For this numerical experiment the density of states near the Fermi level and work function of 13 sheets that contain sulfur were calculated with r2SCAN, using VASP 6.6.1, and the results are collected in the following table. Before these calculations, the crystal structures had been relaxed with PBE+D3(BJ).

```
crystal,form,DOS within 0.2 eV of the Fermi level (states/eV per atom),work function (eV)
ReMoS4,2 layers,0.4,4.5
TaPtSeS3,2 layers,0.6,5.0
Hf2TaSeS5,single layer,0.3,5.1
TaS2,3 layers,0.5,5.2
TaWSe2S2,single layer,0.5,5.7
VSnSeS3,2 layers,0.4,5.9
VS2,4 layers,0.1,5.9
TiS2,5 layers,0.1,5.9
TiSnSe2S2,single layer,0.2,6.0
NbWS4,single layer,0.4,6.0
MoSnS4,2 layers,0.3,6.1
ZrSnSe2S2,2 layers,0.1,6.1
NbS2,single layer,0.8,6.2
```

The work function spans a range from 4.5 eV for ReMoS4 up to 6.2 eV for NbS2. Across this table, the density of states near the Fermi level and the work function show no clear relation to each other. The mean work function amounts to 5.2 eV among the 4 crystals that contain tantalum and to 5.8 eV among the remaining ones.